Band gap and mean nearest-neighbour distance for a set of crystals of three elements

The table covers 12 crystals of three elements. Each row gives band gap and mean nearest-neighbour distance as calculated with LDA, using GPAW 26.7.0.

| crystal | structure | band gap (eV) | mean nearest-neighbour distance (Å) |
|---|---|---|---|
| Li2CN2 | I4/mmm | 3.4 | 1.5483 |
| Ge2N2O | Cmc2_1 | 2.9 | 1.7893 |
| CuScO2 | R-3m | 2.2 | 1.8721 |
| ZnAl2Te4 | I-4 | 1.5 | 2.6083 |
| Hf2GeN4 | R3m | 0.4 | 1.9648 |
| SiPbAs2 | P3m1 | 0.0 | 2.5060 |
| ZrTaC2 | R-3m | 0.0 | 2.2369 |
| CaSnH4 | P-6m2 | 0.0 | 2.2687 |
| KMo3S3 | P6_3/m | 0.0 | 2.5604 |
| Si3Ge4C | Pm | 0.0 | 2.1729 |
| HfVSi2 | Pmn2_1 | 0.0 | 2.4663 |
| MgAgSb | half-Heusler | 0.0 | 2.7673 |

On the whole, the mean nearest-neighbour distance falls as the band gap rises: where the band gap is larger, the mean nearest-neighbour distance tends to be smaller. Compare ZnAl2Te4 with ZrTaC2. The band gap is 1.5 eV for ZnAl2Te4 and 0.0 eV for ZrTaC2. The mean nearest-neighbour distance is 2.6083 Å and 2.2369 Å. So ZnAl2Te4 has the larger band gap and yet the larger mean nearest-neighbour distance. With LDA, calculated band gaps are usually below the measured ones.